The table below lists the maximum zone-centre phonon frequency without LO shift and formation energy of 14 crystals that contain tantalum, all calculated with PBE in CP2K 2026.2.

```
crystal    structure  max. phonon at Γ, no LO shift (cm⁻¹)  formation energy (eV/atom)
LiTa2Mo      Heusler                                453.51                       0.212
Ta2ZnMo      Heusler                                200.74                       0.048
ZrTaGe2         Pmmm                                280.49                      -0.287
TaGe2         P6_222                                238.55                      -0.179
LaTaO4         P-4m2                                634.39                      -2.879
Ba2ScTaO6       Pmm2                                720.08                      -3.171
Ta2HgMo      Heusler                                181.80                       0.325
TaP          WC type                                360.69                      -0.998
ScTaMo2         P2/m                                262.81                       0.082
ScTaC2          R-3m                                705.09                      -0.783
TaNbN2        P4/mmm                                479.59                      -1.021
TaAs         WC type                                243.41                      -0.521
TaV2C3         P-6m2                                779.69                      -0.428
TiTaAlW        F-43m                                312.37                      -0.111
```

In general, the formation energy goes down as the maximum zone-centre phonon frequency without LO shift goes up, although not in every case. LiTa2Mo and TaAs depart from this pattern. The maximum zone-centre phonon frequency without LO shift is higher for LiTa2Mo (453.51 cm⁻¹) than for TaAs (243.41 cm⁻¹), yet the formation energy of LiTa2Mo, at 0.212 eV/atom, is higher than the -0.521 eV/atom found for TaAs.

The highest maximum zone-centre phonon frequency without LO shift we found belongs to TaV2C3, at 779.69 cm⁻¹. The lowest belongs to Ta2HgMo, at 181.80 cm⁻¹. On average, the maximum zone-centre phonon frequency without LO shift is 274.72 cm⁻¹ for the 4 crystals that contain molybdenum and 475.44 cm⁻¹ for the rest.